Values of maximum shift of a host atom, outward shift of the neighbours and defect formation energy in point defects in crystals that contain phosphorus

The following table gives calculated maximum shift of a host atom, outward shift of the neighbours and defect formation energy for 15 point defects in crystals that contain phosphorus. The calculations used PBEsol as implemented in VASP.

```
crystal      crystal structure                                                                         defect  max. shift of a host atom (Å)  mean outward shift of neighbours (Å)  defect formation energy (eV)
Ga2AsP                     R3m                               Ga-on-P antisite (site 2 of 2), cell of 32 atoms                           0.08                                 0.069                           2.1
AlGa3As3P                   Pm                                                   Al vacancy, cell of 31 atoms                           0.28                                -0.228                           3.9
Ga5As4P                    R3m                               P-on-As antisite (site 4 of 4), cell of 30 atoms                           0.07                                -0.066                          -0.2
AlGa2InAsP3                 Pm                                     Ga vacancy (next to 4 P), cell of 31 atoms                           0.43                                -0.162                           4.1
AlGaInP3                  P3m1                              Al-on-Ga antisite (site 1 of 2), cell of 36 atoms                           0.01                                 0.005                          -0.4
AlGaB2P4                  P3m1                               Al-on-B antisite (site 1 of 2), cell of 32 atoms                           0.30                                 0.222                          -0.6
AlIn3As2P2                  Pm                                                   Al vacancy, cell of 31 atoms                           0.38                                -0.188                           4.4
NiMoP2                   P-3m1  Ni-on-Mo antisite, +0.8% biaxial strain in the (0001) plane, cell of 36 atoms                           0.13                                -0.092                           1.2
Al2Ga4As3P3                 Pm                     Al-on-Ga antisite (next to 2 As and 2 P), cell of 24 atoms                           0.01                                 0.002                          -0.3
Al2Ga2AsP3                  Pm                                    As vacancy (next to 4 Ga), cell of 31 atoms                           0.37                                -0.153                           3.0
Ga2In2AsP3                Pmm2                            In vacancy (next to 2 As and 2 P), cell of 31 atoms                           0.58                                -0.370                           3.2
Al5SbAs3P                   Cm                      Al vacancy (next to 1 As, 1 P and 2 Sb), cell of 29 atoms                           0.49                                -0.288                           2.7
Ga4SbAs2P                 Pmm2                                            As-on-Sb antisite, cell of 32 atoms                           0.13                                -0.124                          -0.6
AlGa5P6                     Pm                                     Ga vacancy (site 4 of 5), cell of 23 atoms                           0.18                                -0.120                           4.2
Ga6As5P                   P3m1                                     As vacancy (site 3 of 5), cell of 35 atoms                           0.41                                -0.333                           3.0
```

As the outward shift of the neighbours increases, the maximum shift of a host atom tends to decrease. One departure from the trend concerns the Al-on-B antisite in AlGaB2P4 and the P-on-As antisite in Ga5As4P. The outward shift of the neighbours is 0.222 Å for the Al-on-B antisite in AlGaB2P4 and -0.066 Å for the P-on-As antisite in Ga5As4P, while the maximum shift of a host atom is 0.30 Å and 0.07 Å respectively, so the maximum shift of a host atom of the Al-on-B antisite in AlGaB2P4 is larger. A mean outward shift of the neighbours of -0.167 Å applies to the 11 crystals that contain arsenic, while the rest average 0.004 Å. The Al-on-B antisite in AlGaB2P4 shows the largest outward shift of the neighbours in the table (0.222 Å), while the In vacancy in Ga2In2AsP3 shows the smallest outward shift of the neighbours (-0.370 Å).